# Band gap, estimated Vickers hardness and transverse speed of sound of crystals of space group Imm2 that contain arsenic from calculation

The following table summarizes the band gap, estimated Vickers hardness and transverse speed of sound calculated for 7 crystals of space group Imm2 that contain arsenic, where every calculation used PBE in CP2K.

```
crystal,band gap (eV),estimated Vickers hardness (GPa),transverse speed of sound (km/s)
Al2GaAsP2,1.5,7.00,3.7
GaIn2AsN2,0.0,6.80,2.7
Al3SbAs2,1.2,5.50,3.1
GaIn2AsP2,0.2,5.12,2.7
Al2GaSb2As,0.4,4.90,2.7
GaIn2As2P,0.0,4.34,2.4
GaIn2Sb2As,0.0,3.48,2.1
```

The 4 crystals that contain indium have a mean band gap of 0.1 eV, while the remaining ones average 1.0 eV. Across the table, the transverse speed of sound generally follows the band gap: where the band gap is larger, the transverse speed of sound is usually higher too. With PBE, calculated band gaps usually come out smaller than the measured values. Whether each of these crystals can actually be made cannot be decided from such calculations, and some are known only on paper.